We calculated the electron affinity and minimum direct gap of 8 films that contain silicon using r2SCAN as implemented in VASP 6.6.1, and the results are collected in the following table. Structural relaxation preceded these calculations and was done with PBEsol.

| crystal | crystal structure | film | electron affinity (eV) | minimum direct gap (eV) |
|---|---|---|---|---|
| SiC(10-10) | wurtzite | 5.3 Å, H-capped | 1.435 | 3.98 |
| SiGeSn(100) | Ima2 | 4.1 Å, H-capped | 3.010 | 2.06 |
| SiGe2(11-20) | P3m1 | 5.9 Å, H-capped | 3.058 | 1.76 |
| SiGeO4(001) | P-42_1m | 5.6 Å | 4.956 | 3.78 |
| Lu2Si2O7(110) | C2/m | 5.3 Å | 2.560 | 4.23 |
| SiGe(100) | Pmma | 9.8 Å, H-capped | 3.363 | 1.36 |
| NaAlSi(100) | P4/nmm | 12.3 Å | 3.273 | 0.23 |
| HfSiO4(100) | P4/nbm | 10.1 Å | 3.371 | 4.52 |

No systematic connection between the minimum direct gap and the electron affinity is apparent in these data. The electron affinity is largest for SiGeO4(001) (4.956 eV) and smallest for SiC(10-10) (1.435 eV).